# Calculated defect formation energy and gap between filled and empty levels for point defects in crystals that contain tin

This table collects calculated defect formation energy and gap between filled and empty levels for 15 point defects in crystals that contain tin. The calculations used PBE and were carried out in VASP 6.6.1.

```
crystal     crystal structure                                               defect  defect formation energy (eV)  gap between filled and empty levels (eV)
TiSn3Se2S6                 Cm  Sn vacancy (next to 5 S and 1 Se), cell of 23 atoms                           1.7                                     0.565
SiSn3O8                  C2/m           Sn vacancy (site 1 of 2), cell of 35 atoms                          10.0                                     0.044
Si8Ge3Sn                 P3m1    Ge-on-Si antisite (site 3 of 8), cell of 36 atoms                           0.0                                     0.163
Si4Ge5Sn                   Cm    Sn-on-Si antisite (site 4 of 4), cell of 30 atoms                           0.2                                     0.334
Cu2ZnSnS4               I-42m                          S vacancy, cell of 31 atoms                           1.4                                     0.108
Si2GeSn                  P3m1                     H interstitial, cell of 37 atoms                           1.0                                     0.000
HfSn3O8                  Pmmm           Sn vacancy (site 3 of 3), cell of 23 atoms                          11.6                                     0.000
Si9Sn                     R3m    Sn-on-Si antisite (site 6 of 9), cell of 30 atoms                          -0.3                                     0.000
GeSn3O8                  P2/m            O vacancy (site 2 of 4), cell of 23 atoms                           3.9                                     0.045
MnSnO3                    R-3                     O interstitial, cell of 41 atoms                           1.9                                     0.000
Mg2SiSnN4                 I-4                  Si-on-Sn antisite, cell of 40 atoms                          -2.8                                     2.134
SiSnC2                   P3m1  C vacancy (next to 3 Si and 1 Sn), cell of 31 atoms                           2.0                                     1.139
Hf2SiSnO8                Cmm2            O vacancy (site 2 of 4), cell of 23 atoms                           4.4                                     2.594
HfSnS4                   Imma  S vacancy (next to 1 Hf and 2 Sn), cell of 23 atoms                           0.9                                     0.286
Si3Ge2SnN8                 Pm                    Sn interstitial, cell of 43 atoms                           3.8                                     1.464
```

No consistent trend links the defect formation energy to the gap between filled and empty levels across these crystals. For the energies below, the defects are neutral and the pure elements serve as the source and sink of atoms.